Calculations with CP2K at the LDA level yielded the maximum zone-centre phonon frequency without LO shift, estimated Vickers hardness and longitudinal speed of sound reported below for 9 crystals that contain silicon.

```
crystal   structure  max. phonon at Γ, no LO shift (cm⁻¹)  estimated Vickers hardness (GPa)  longitudinal speed of sound (km/s)
Si6GeSn5         Cm                                 473.2                              5.13                                4.88
Si4GeSn3         Cm                                 419.4                              5.80                                5.05
Si5Sn3        P-4m2                                 440.9                              7.09                                5.63
SiGe3         P-4m2                                 404.3                              8.93                                5.73
Si7Sn3          R3m                                 483.9                              7.60                                6.01
Si5Ge3         Amm2                                 489.1                              6.64                                6.34
Si4GeSn       I-4m2                                 472.5                              8.37                                6.36
Si3Ge          R-3m                                 526.0                              9.56                                7.36
Si3Ge          C2/m                                 510.0                              9.67                                7.38
```

Among the crystals in the table, Si3Ge (C2/m) has the highest longitudinal speed of sound (7.38 km/s), whereas Si6GeSn5 has the lowest (4.88 km/s). In general, a higher estimated Vickers hardness goes along with a higher longitudinal speed of sound in this set. Not all pairs follow the trend. For SiGe3, the estimated Vickers hardness is higher than for Si5Ge3 (8.93 GPa against 6.64 GPa), while the longitudinal speed of sound of SiGe3 (5.73 km/s) is lower than that of Si5Ge3 (6.34 km/s).